The table lists the mean nearest-neighbour distance, formation energy and minimum direct gap of 15 crystals that contain tungsten. All values were calculated with r2SCAN+rVV10 in the unnamed code. Whether a crystal can be made is not shown by these calculations. Some entries are known only in theory.

<table>
<tr><th>crystal</th><th>mean nearest-neighbour distance (Å)</th><th>formation energy (eV/atom)</th><th>minimum direct gap (eV)</th></tr>
<tr><td>WTe2 (R3m)</td><td>2.723</td><td>−0.08</td><td>1.17</td></tr>
<tr><td>WMoTe4 (Cmm2)</td><td>2.719</td><td>−0.18</td><td>1.14</td></tr>
<tr><td>WMoTe4 (P-6m2)</td><td>2.722</td><td>−0.19</td><td>0.98</td></tr>
<tr><td>WMoTe4 (C2/m)</td><td>2.721</td><td>−0.20</td><td>1.10</td></tr>
<tr><td>Ag2WSe4 (I-42m)</td><td>2.439</td><td>−0.23</td><td>1.47</td></tr>
<tr><td>W4Te5S3 (Cm)</td><td>2.535</td><td>−0.39</td><td>1.16</td></tr>
<tr><td>WMoSe4 (Pmma)</td><td>2.527</td><td>−0.69</td><td>1.34</td></tr>
<tr><td>WMoSe2S2 (P3m1)</td><td>2.468</td><td>−0.85</td><td>1.05</td></tr>
<tr><td>LiWBiO6 (Imma)</td><td>2.001</td><td>−1.67</td><td>2.02</td></tr>
<tr><td>Cr3WO12 (Pm)</td><td>1.666</td><td>−1.75</td><td>1.66</td></tr>
<tr><td>CrW2MoO12 (Cm)</td><td>1.728</td><td>−2.03</td><td>1.50</td></tr>
<tr><td>Li2WGeO6 (P4/m)</td><td>1.969</td><td>−2.11</td><td>2.89</td></tr>
<tr><td>ZnWO4 (C2/c)</td><td>1.841</td><td>−2.12</td><td>3.92</td></tr>
<tr><td>WMo3O12 (Pm)</td><td>1.761</td><td>−2.12</td><td>2.80</td></tr>
<tr><td>WO3 (P4/ncc)</td><td>1.818</td><td>−2.32</td><td>1.58</td></tr>
</table>

The table shows a trend. Where the formation energy is higher, the mean nearest-neighbour distance is mostly larger. The trend does not hold for Cr3WO12 and ZnWO4. Formation energy: −1.75 eV/atom for Cr3WO12, −2.12 eV/atom for ZnWO4. Mean nearest-neighbour distance: 1.666 Å for Cr3WO12, 1.841 Å for ZnWO4. So Cr3WO12 has the higher formation energy, but its mean nearest-neighbour distance is smaller. The largest mean nearest-neighbour distance belongs to WTe2 (2.723 Å). The smallest mean nearest-neighbour distance belongs to Cr3WO12 (1.666 Å).